**Table of calculated formation energy and band gap for crystals that contain beryllium**

Calculations with Quantum ESPRESSO at the LDA level yielded the formation energy and band gap reported below for 9 crystals that contain beryllium.

```
crystal        structure  formation energy (eV/atom)  band gap (eV)
MnZn6Be6FeCo2      I-42m                     −0.0254           0.00
MnZn3Be3Co         P-4m2                     −0.0081           0.00
BeAl2Rh3           P-3m1                     −0.9702           0.00
BeSnS2             P-4m2                     −0.5269           0.00
Mg3BeHg3Te7          R3m                     −0.4058           0.18
Zn3BeHg3S7           R3m                     −0.5857           0.24
CaBe3O8              R-3                     −1.8262           1.94
MgBeSe2             P3m1                     −0.9220           2.62
ZnBeS2             P-4m2                     −1.0230           2.83
```

The formation energy tends to decrease as the band gap increases, so that crystals whose band gap is larger mostly show a lower formation energy. This trend does not hold for every pair, however. Of Mg3BeHg3Te7 and BeAl2Rh3, Mg3BeHg3Te7 has the larger band gap (0.18 eV against 0.00 eV), yet its formation energy (−0.4058 eV/atom) is higher than that of BeAl2Rh3 (−0.9702 eV/atom).